**Crystals that contain barium and their calculated formation energy, bulk modulus and Young's modulus**

In a series of UPET calculations with PET-MAD-S 1.6, the formation energy, bulk modulus and Young's modulus were determined for 15 crystals that contain barium, and the table summarizes the outcome.

```
crystal              formation energy (eV/atom)  bulk modulus (GPa)  Young's modulus (GPa)
BaSrF4 (P4/nmm)                          -4.237                66.5                     81
Ba4ClF7 (Pm)                             -3.981                34.0                     27
BaSrCl4 (P4/mmm)                         -2.924                35.4                     36
BaHF (half-Heusler)                      -2.425                42.3                     64
Ba2HI2F (P2_1/m)                         -2.421                27.3                     39
BaNa4S2Cl2 (P4/mmm)                      -1.729                22.9                     24
Ba2SnS4 (Ama2)                           -1.725                31.1                     40
BaCa2Sb2 (P-3m1)                         -1.301                30.7                     47
Ba3SrSi8 (R32)                           -0.432                53.8                     79
BaSr3Si8 (R32)                           -0.422                58.5                     74
Ba4SrAl9 (R3m)                           -0.298                39.5                     71
Ba2Ag2SeC (P-6m2)                        -0.178                41.2                     28
BaZn2TeC (P3m1)                          -0.161                56.2                     71
BaLaAg10 (Pmmm)                          -0.088                61.3                     42
BaSrSi12 (Amm2)                          -0.086                70.6                    117
```

The Young's modulus of BaSrSi12, 117 GPa, is the highest in the set, whereas that of BaNa4S2Cl2, 24 GPa, is the lowest. A general tendency emerges from the data, in that a higher bulk modulus is usually found in crystals with a higher Young's modulus. An exception to the trend appears when BaCa2Sb2 is compared with Ba2Ag2SeC. The Young's modulus of BaCa2Sb2, 47 GPa, is higher than that of Ba2Ag2SeC, 28 GPa, and still its bulk modulus is lower, 30.7 GPa against 41.2 GPa. If only the 3 crystals that contain silicon are considered, the average Young's modulus is 90 GPa, whereas the other crystals give an average of 48 GPa.